### Crystals that contain aluminium: volume per atom, minimum direct gap and effective hole mass

The table lists 9 crystals that contain aluminium with their volume per atom, minimum direct gap and effective hole mass. All values were calculated with r2SCAN in GPAW 26.7.0.

```
crystal,structure,volume per atom (Å³),minimum direct gap (eV),hole mass (mₑ)
Al2GaBN4,Pmm2,9.534,3.62,0.7
YScAlN3,P3m1,11.400,1.96,0.4
Al2GaAsP2,Imm2,21.329,1.94,0.3
AlGa2As2P,P3m1,22.101,1.56,0.2
AlIn3AsP3,P3m1,24.951,1.07,0.2
Sc2AlInN4,P4mm,11.070,0.84,0.6
AlGaSbAs,P3m1,25.795,0.76,0.2
GaAlSb2,R3m,29.049,0.71,0.1
ZnAlSbSe,R3m,26.139,0.61,0.2
```

The table shows a trend. When the effective hole mass is larger, the volume per atom is mostly smaller. Group the crystals that contain nitrogen. There are 3 of them, with a mean volume per atom of 10.668 Å³. The others average 24.894 Å³.